### Calculated density, band gap and volume per atom of crystals of space group P-6m2

VASP calculations with rVV10 gave the density, band gap and volume per atom of the 11 crystals of space group P-6m2 tabulated below.

<table>
<tr><th>crystal</th><th>density (g/cm³)</th><th>band gap (eV)</th><th>volume per atom (Å³)</th></tr>
<tr><td>YPbPI2</td><td>4.538</td><td>0.55</td><td>42.5</td></tr>
<tr><td>NbWTe4</td><td>7.921</td><td>0.00</td><td>27.5</td></tr>
<tr><td>WMo3Te8</td><td>7.725</td><td>0.69</td><td>26.7</td></tr>
<tr><td>K2ZnCdP2</td><td>3.300</td><td>0.00</td><td>26.7</td></tr>
<tr><td>TiWTe2S2</td><td>6.768</td><td>0.00</td><td>22.5</td></tr>
<tr><td>WMo3Se8</td><td>7.120</td><td>0.78</td><td>21.4</td></tr>
<tr><td>WSeS</td><td>8.156</td><td>0.71</td><td>20.0</td></tr>
<tr><td>NbRuS4</td><td>4.669</td><td>0.00</td><td>19.1</td></tr>
<tr><td>WMo3S8</td><td>5.439</td><td>0.83</td><td>18.5</td></tr>
<tr><td>Al3BN4</td><td>2.463</td><td>1.88</td><td>12.5</td></tr>
<tr><td>BN</td><td>2.285</td><td>4.30</td><td>9.0</td></tr>
</table>

In the series WMo3S8 0.83 eV, WMo3Se8 0.78 eV, WMo3Te8 0.69 eV, one element moves down its group and the band gap falls at each step. The volume per atom mostly falls as the band gap rises, being smaller in crystals whose band gap is larger. WMo3Te8 is an exception: its band gap is larger than that of NbRuS4 (0.69 eV against 0.00 eV), yet its volume per atom is larger (26.7 Å³ against 19.1 Å³).